## Computed values of density, density of states near the Fermi level and volume per atom for crystals of three elements

The table lists the density, density of states near the Fermi level and volume per atom of 16 crystals of three elements, all calculated with PBEsol in the unnamed plane-wave code.

| crystal | structure | density (g/cm³) | DOS within 0.2 eV of the Fermi level (states/eV per atom) | volume per atom (Å³) |
|---|---|---|---|---|
| TbCuAs2 | P4/nmm | 8.625 | 2.0 | 17.92 |
| Ba6InAg | P-6m2 | 5.335 | 1.4 | 40.72 |
| LiDySe2 | R-3m | 6.135 | 1.4 | 22.15 |
| CoPd2Rh | C2/m | 11.526 | 1.3 | 13.50 |
| RhIrMo6 | Pm-3 | 12.044 | 1.2 | 15.01 |
| TaNb3Ru4 | Cmmm | 11.607 | 0.9 | 15.45 |
| YCdPd | P-62m | 8.141 | 0.7 | 20.92 |
| LaFe2As2 | I4/mmm | 7.980 | 0.7 | 16.67 |
| Sc3AlCu2 | P4/mmm | 4.612 | 0.7 | 17.34 |
| Zr2W3N5 | R-3m | 12.499 | 0.5 | 10.68 |
| TiVGe4 | F222 | 7.260 | 0.4 | 14.84 |
| ScRhGe | P-62m | 7.599 | 0.4 | 16.06 |
| NbAl5Ni2 | I4/mmm | 5.215 | 0.3 | 13.74 |
| Hf4CN3 | Pm-3m | 13.737 | 0.3 | 11.60 |
| Hf2CO | P-3m1 | 13.378 | 0.2 | 11.95 |
| LuTaN2 | P6_3/mmc | 14.043 | 0.0 | 11.35 |

The calculated volume per atom was largest for Ba6InAg (40.72 Å³) and smallest for Zr2W3N5 (10.68 Å³). In most cases, a higher density of states near the Fermi level went with a larger volume per atom. The tendency did not hold for CoPd2Rh and ScRhGe. CoPd2Rh had a density of states near the Fermi level of 1.3 states/eV per atom and a volume per atom of 13.50 Å³, while ScRhGe had 0.4 states/eV per atom and 16.06 Å³, so the higher density of states near the Fermi level came with the smaller volume per atom. A further exception was found for Zr2W3N5 and NbAl5Ni2: Zr2W3N5 had the higher density of states near the Fermi level (0.5 states/eV per atom against 0.3 states/eV per atom), yet its volume per atom was smaller than that of NbAl5Ni2 (10.68 Å³ against 13.74 Å³). A mean volume per atom of 11.21 Å³ was found for the 3 crystals that contain nitrogen, compared with 18.17 Å³ for the remaining ones.